The table lists 10 point defects in crystals that contain tin with their distance to the site's neighbours, change in volume per atom and substitution energy. All values come from PBEsol calculations run in GPAW.

```
crystal,crystal structure,defect,mean distance to neighbours (Å),change in volume (%),substitution energy (eV)
HfSnS4,Imma,"Cr-doped, cell of 24 atoms",2.38,-3.85,-0.357
Ge3SnSe8,P-4,"In-doped, cell of 24 atoms",2.58,-1.58,0.345
Si2Ge5Sn,P3m1,"P-doped, cell of 32 atoms",2.43,-0.19,0.279
Si3Ge2Sn,P3m1,"Sb-doped, cell of 24 atoms",2.61,-0.15,0.411
Ge3Sn2C,P3m1,"B-doped, cell of 24 atoms",2.06,0.06,-1.373
Sn2SeS3,Imm2,"Br-doped, cell of 24 atoms",2.88,0.23,-0.478
Cu2ZnSnSe4,I-4,"Sb-doped, cell of 32 atoms",2.68,0.56,1.058
Ge7Sn,R3m,"Bi-doped, cell of 32 atoms",2.71,1.36,0.847
CdSnS3,R32,"Bi-doped, cell of 30 atoms",2.74,1.55,0.979
SiGe4Sn3,P3m1,"Sb-doped, cell of 32 atoms",2.73,2.05,0.011
```

Put the distance to the site's neighbours next to the change in volume per atom. Where the distance to the site's neighbours is larger, the change in volume per atom is mostly larger as well. Not every pair follows this. For In-doped Ge3SnSe8, the distance to the site's neighbours is 2.58 Å, above the 2.06 Å of B-doped Ge3Sn2C. But the change in volume per atom of In-doped Ge3SnSe8 is −1.58 %, which is smaller than the 0.06 % of B-doped Ge3Sn2C. Br-doped Sn2SeS3 has the largest distance to the site's neighbours here, 2.88 Å. B-doped Ge3Sn2C has the smallest, 2.06 Å.

We treat the defects as neutral. Each energy assumes the atoms come from or go to the pure elements.